# Table of band gaps for crystals of space group P3m1

In this exercise we look at 10 crystals of space group P3m1. Their band gaps were calculated with HSE06@PBE, using GPAW 26.7.0, and are listed in the table. Before these calculations, the structures had been relaxed with another method, r2SCAN. One column is not a calculated result: the mean atomic mass, which is fixed by the formula.

| crystal | mean atomic mass (u) | band gap (eV) |
|---|---|---|
| BaGaGeH | 70.2 | 0.699 |
| Zn2Hg2SeS3 | 88.4 | 1.166 |
| ZnPbSeS | 95.9 | 1.170 |
| BePb2SeS2 | 94.4 | 1.196 |
| AlIn2N3 | 49.8 | 1.319 |
| ZnCd3Se2S2 | 78.1 | 1.521 |
| GaB2PN2 | 25.1 | 1.756 |
| Si7SnC8 | 25.7 | 1.763 |
| SiC2 | 17.4 | 2.235 |
| MgZnCd2S4 | 55.3 | 2.473 |

A higher mean atomic mass mostly goes with a smaller band gap in this table. The tendency does not hold for BePb2SeS2 and BaGaGeH: BePb2SeS2 has the higher mean atomic mass, 94.4 u against 70.2 u, but a larger band gap, 1.196 eV against 0.699 eV. Looking at the band gap column, the largest value belongs to MgZnCd2S4 (2.473 eV) and the smallest to BaGaGeH (0.699 eV).

Not all of these crystals are necessarily possible to make, and some exist only on paper. Calculations like these cannot settle that question.